The numbers in this table are calculated, not measured: band gaps for 7 crystals of space group P3m1, from M11-L runs in VASP 6.6.1. The structures used here were relaxed with r2SCAN first. The mean atomic mass is not a calculated result. It follows directly from the formula. Whether all of these crystals can be made is not something these calculations tell us, and some of them exist only on paper.

\begin{tabular}{lrr}
\hline
crystal & band gap (eV) & mean atomic mass (u) \\
\hline
Zn2BeSeS2 & 2.210 & 47.1 \\
MgZn3Se2S2 & 2.012 & 55.3 \\
MgZn2SeS2 & 1.977 & 49.7 \\
Zn3CdSe2S2 & 1.681 & 66.3 \\
Zn2CdSeS2 & 1.431 & 64.4 \\
Zn3HgSe2S2 & 1.256 & 77.3 \\
TiTaMoC3 & 0.000 & 60.1 \\
\hline
\end{tabular}

On the whole, crystals with a larger band gap have a lower mean atomic mass, though not every pair follows this. Compare Zn3CdSe2S2 with TiTaMoC3: band gap is 1.681 eV and 0.000 eV, mean atomic mass is 66.3 u and 60.1 u. So Zn3CdSe2S2 has the larger band gap but the higher mean atomic mass. The band gap of Zn2BeSeS2 is largest in the table at 2.210 eV, while that of TiTaMoC3 is smallest at 0.000 eV.